We calculated the density of states near the Fermi level and work function of 16 films that contain ruthenium. The method was r2SCAN. The calculations ran in VASP. The crystal structures were relaxed beforehand with PBE.

| crystal | crystal structure | film | DOS within 0.2 eV of the Fermi level (states/eV per atom) | work function (eV) |
|---|---|---|---|---|
| NiRu(10-10) | R-3m | 3.8 Å | 1.968 | 4.70 |
| RhRu(11-20) | R-3m | 8.1 Å | 1.429 | 4.29 |
| NiCuRu(110) | I4mm | 9.1 Å | 1.349 | 4.69 |
| PdRu(0001) | – | 9 Å, Pd at the surface | 1.049 | 5.06 |
| Zr3Ru2WSi3(010) | Amm2 | 5.9 Å | 0.877 | 3.94 |
| Co5Ru(001) | P2/m | 12.4 Å | 0.838 | 5.07 |
| NiPd2RuGe2(001) | P-4m2 | 19.5 Å | 0.838 | 4.65 |
| Fe2NiRu(110) | P4/mmm | 4.2 Å | 0.789 | 4.76 |
| TiRuSi(001) | Pnma | 14.5 Å | 0.744 | 3.55 |
| NbAlRu2(110) | Heusler | 6.6 Å | 0.730 | 4.55 |
| Ir4Ru2P3(111) | – | 10 Å, Ru at the surface | 0.712 | 4.67 |
| TiRu(110) | CsCl type | 10.9 Å | 0.628 | 4.57 |
| CoNiRuSi6(100) | Imm2 | 3.8 Å | 0.461 | 4.77 |
| Al6Cu2Ru(10-10) | P-3m1 | 7.1 Å | 0.447 | 4.36 |
| CoRuSi2(100) | – | 9 Å, Ru at the surface | 0.436 | 4.41 |
| Al3NiRu(110) | I4mm | 6.5 Å | 0.432 | 4.68 |

Co5Ru(001) has the largest work function, with 5.07 eV. TiRuSi(001) has the smallest, with 3.55 eV. Sort the crystals by density of states near the Fermi level. The work function then follows no clear trend.